Results for crystals that contain niobium: shear modulus, elastic constant C12 and transverse speed of sound

The table below lists the shear modulus, elastic constant C12 and transverse speed of sound of 12 crystals that contain niobium, all calculated with PET-OMat-S in UPET.

```
crystal       structure  shear modulus (GPa)  C12 (GPa)  transverse speed of sound (km/s)
Nb5CN4             R-3m                  103      184.2                              3.61
TaNbCN             R-3m                  137      192.2                              3.52
NbGa12             Im-3                   16       53.8                              1.57
NbCo2       cubic Laves                  111      140.8                              3.47
Nb2Ru3N5           R-3m                   67      225.9                              2.71
Nb2W2C3          I4/mmm                  159      150.4                              3.72
Nb5C6          P6_3/mcm                  124      121.2                              4.32
TiNbCoRu           P4mm                   73      114.3                              2.92
TaNbMo             P3m1                   51      174.5                              2.08
NbGe3             Pm-3n                   39       61.8                              2.27
Hf2Nb2AlN5       I4/mmm                  149      232.9                              3.91
Nb7Fe6             R-3m                   55      133.2                              2.55
```

The shear modulus was highest for Nb2W2C3 (159 GPa) and lowest for NbGa12 (16 GPa). Crystals with a higher shear modulus mostly had a higher transverse speed of sound as well. Nb2W2C3 and Nb5C6 were one exception. Although Nb2W2C3 had the higher shear modulus (159 GPa, against 124 GPa for Nb5C6), its transverse speed of sound of 3.72 km/s was lower than the 4.32 km/s of Nb5C6. The mean shear modulus was 131 GPa among the 4 crystals that contain carbon and 70 GPa among the rest.

These calculations did not show whether all of these crystals can be made. Some of them exist only on paper.